**Density and formation energy of crystals of space group C2/m that contain iodine**

For 12 crystals of space group C2/m that contain iodine, the density and formation energy were calculated with MACE-MPA-0, using MACE. The results are gathered in the table below.

```
crystal,density (g/cm³),formation energy (eV/atom)
Bi4SbIO4,9.00,-0.96
CdBiS2I,5.99,-0.52
LiAg3I4,5.98,-0.56
In4PIO4,5.78,-1.08
KTlPb2I6,5.34,-0.98
RbAuI3,4.99,-0.83
Ca4TeCI2,3.83,-1.07
Ca4SeCI2,3.76,-1.16
CsRbLi4I6,3.71,-1.44
Ca4CSI2,3.55,-1.19
Li12I2BrCl9,2.64,-1.76
Li12IBr2Cl9,2.54,-1.80
```

If we compare the density with the formation energy, we see a general tendency for a higher density to come with a higher formation energy. The tendency is not without exceptions. Compare Bi4SbIO4 with LiAg3I4: the density of Bi4SbIO4, 9.00 g/cm³, is higher than the 5.98 g/cm³ of LiAg3I4, and yet the formation energy of Bi4SbIO4, −0.96 eV/atom, is lower than that of LiAg3I4, −0.56 eV/atom. A further exception is In4PIO4 compared with RbAuI3: its density is higher (5.78 g/cm³ against 4.99 g/cm³), yet its formation energy is lower (−1.08 eV/atom against −0.83 eV/atom). The density of Bi4SbIO4, 9.00 g/cm³, is the highest in the table, while that of Li12IBr2Cl9, 2.54 g/cm³, is the lowest.